Calculated formation energy, maximum zone-centre phonon frequency without LO shift, minimum optical phonon frequency and mean nearest-neighbour distance of crystals of space group Amm2 that contain oxygen

This table holds the formation energy, maximum zone-centre phonon frequency without LO shift, minimum optical phonon frequency and mean nearest-neighbour distance that I calculated for 9 crystals of space group Amm2 that contain oxygen. The calculations were done with SevenNet-0 in SevenNet.

```
crystal	formation energy (eV/atom)	max. phonon at Γ, no LO shift (cm⁻¹)	min. optical phonon at Γ (cm⁻¹)	mean nearest-neighbour distance (Å)
Zr2TiGe3O9	-2.2849	780.4	-253	1.922
Ba3CdO4	-2.1369	366.2	-183	2.508
KLaTi2O6	-3.0940	687.6	58	2.067
Ba2ScTaO6	-3.1842	712.3	84	2.169
KScTi2O6	-2.9298	744.2	-95	1.976
KYZr2O6	-3.1023	748.3	-66	2.166
KYTi2O6	-3.0313	721.6	-71	2.020
Ba2NbBiO6	-2.4038	739.1	45	2.156
RbLiTa2O6	-2.6245	832.8	-178	2.030
```

As a rule, the minimum optical phonon frequency is lower where the formation energy is higher, though not in every case. This does not hold for Ba2NbBiO6 and KScTi2O6. Although Ba2NbBiO6 has the higher formation energy (-2.4038 eV/atom against -2.9298 eV/atom), its minimum optical phonon frequency of 45 cm⁻¹ is higher than that of KScTi2O6, -95 cm⁻¹. Down the group, the formation energy drops from one member to the next: KScTi2O6 -2.9298 eV/atom, KYTi2O6 -3.0313 eV/atom, KLaTi2O6 -3.0940 eV/atom. I record imaginary phonon frequencies in the table with a negative sign. Such a frequency means that the structure, as given, is not stable. Whether every crystal listed here can actually be made is not settled by calculations of this kind. Some are known only on paper.